Below are distance to the site's neighbours, maximum gap near the Fermi level and change in volume per atom for 9 point defects in crystals that contain silicon. The values come from r2SCAN+D4 calculations run in the unnamed code.

\begin{tabular}{lrrrrr}
\hline
crystal & crystal structure & defect & mean distance to neighbours (Å) & max. gap near the Fermi level (eV) & change in volume (\%) \\
\hline
Mg2Si & antifluorite & Ag-doped, cell of 48 atoms & 2.760 & 0.46 & -0.4 \\
ZnSiN2 & Pna2\_1 & Cu-doped, cell of 32 atoms & 2.040 & 2.87 & -0.1 \\
ZnAg2SiTe4 & I-4 & Ga-doped, cell of 40 atoms & 2.617 & 1.07 & 0.1 \\
ZnCu2SiSe4 & Pmn2\_1 & 12.5\% Cd & 2.626 & 0.95 & 0.8 \\
MgSiP2 & I-42d & Sb-doped, cell of 64 atoms & 2.534 & 1.57 & 1.2 \\
Mg2Si2AsP3 & C2 & 16.7\% S & 2.486 & 1.20 & 1.4 \\
SiO2 & P4\_12\_12 & P-doped, cell of 48 atoms & 1.539 & 6.20 & 1.4 \\
SiN2 & Pa-3 & Tl-doped, cell of 48 atoms & 2.147 & 4.53 & 4.0 \\
Ca3SiO & Imma & S-doped, cell of 30 atoms & 2.589 & 0.53 & 5.8 \\
\hline
\end{tabular}

The table shows a tendency: a larger distance to the site's neighbours goes mostly with a smaller maximum gap near the Fermi level. Against the trend, Ga-doped ZnAg2SiTe4 has a larger distance to the site's neighbours than S-doped Ca3SiO, 2.617 Å against 2.589 Å, and a maximum gap near the Fermi level that is larger, 1.07 eV against 0.53 eV. The maximum gap near the Fermi level ranges from 0.46 eV for Ag-doped Mg2Si to 6.20 eV for P-doped SiO2.